For 19 crystals of space group Fmmm the table gives Poisson's ratio and minimum optical phonon frequency. The numbers were calculated with MACE-MPA-0, run in MACE 0.3.16.

```
crystal,Poisson's ratio,min. optical phonon at Γ (cm⁻¹)
CoMo2,0.3853,97
Hf2W,0.3818,41
AgW2,0.3782,34
NbMo2,0.3541,141
Nb2W3,0.3416,62
AlW2,0.3415,59
Ti4Si3Ge,0.3402,-78
FeNi8Pt7,0.3280,61
CoNiB,0.3061,124
HfTaSi,0.2899,70
FeCo7Ni8,0.2814,111
CsSnPbCl5,0.2683,-60
CsSnPbBr5,0.2505,-51
K5Sr2P3,0.2458,47
MnSnBi,0.2458,63
Ta2Al9W,0.2346,71
Ta2VAl9,0.2269,87
TiTa2Al9,0.2160,88
Mn2Fe3,0.1982,60
```

- CoMo2 has the highest Poisson's ratio in the table, 0.3853, while Mn2Fe3 has the lowest, 0.1982.
- Knowing the minimum optical phonon frequency here tells you little about the Poisson's ratio.
- Compare Nb2W3 and MnSnBi: the minimum optical phonon frequency is almost equal (62 cm⁻¹ against 63 cm⁻¹), the Poisson's ratio is not (0.3416 against 0.2458).
- The mean Poisson's ratio is 0.2419 for the 4 crystals that contain tantalum and 0.3098 for all the others.

In this table, a negative phonon frequency stands for an imaginary one. An imaginary frequency means the structure is not stable in this form.